# Results for crystals that contain platinum: elastic constant C13, Debye temperature and Young's modulus

We calculated the elastic constant C13, Debye temperature and Young's modulus of 17 crystals that contain platinum with PET-OMat-S, running UPET, and the values are set out in the table below.

\begin{tabular}{lrrrr}
\hline
crystal & structure & C13 (GPa) & elastic Debye temperature (K) & Young's modulus (GPa) \\
\hline
Tl2Pt & I4/mcm & 30.7 & 130 & 48 \\
ThPtPb & P-62m & 84.1 & 183 & 97 \\
Sc2V2CuPt & P4/mmm & 90.0 & 274 & 88 \\
MnFe2Ni8Pt & P4mm & 91.9 & 447 & 227 \\
AlCu3Pt & R3m & 95.2 & 332 & 152 \\
DyFePt4 & P-6m2 & 117.9 & 238 & 145 \\
Ni2CuPt & P3m1 & 119.6 & 347 & 193 \\
Ni2PdPt & R-3m & 124.6 & 352 & 216 \\
CoCuPt2 & R3m & 124.8 & 318 & 213 \\
Fe2Pd5Pt & P4/mmm & 125.4 & 326 & 178 \\
MnNi3Pt4 & P4mm & 136.9 & 309 & 198 \\
Pd3Pt3Si2Ge & P-62m & 141.6 & 264 & 131 \\
Co2NiCu4Pt & P4mm & 144.5 & 370 & 184 \\
Al3Co3CuPt & P4mm & 150.0 & 432 & 205 \\
AlCoCuPt & P4mm & 156.2 & 323 & 153 \\
AlNiPt & I4mm & 163.1 & 327 & 169 \\
Al2Ni2PtRu & P4mm & 178.0 & 363 & 175 \\
\hline
\end{tabular}

In most cases, a crystal with a higher Young's modulus than another also had a higher Debye temperature. An exception was found in CoCuPt2 and Al2Ni2PtRu. Although the Young's modulus was higher for CoCuPt2 (213 GPa) than for Al2Ni2PtRu (175 GPa), the Debye temperature of CoCuPt2 was lower: 318 K against 363 K. The mean Debye temperature was 359 K for the 7 crystals that contain nickel and 282 K for the others.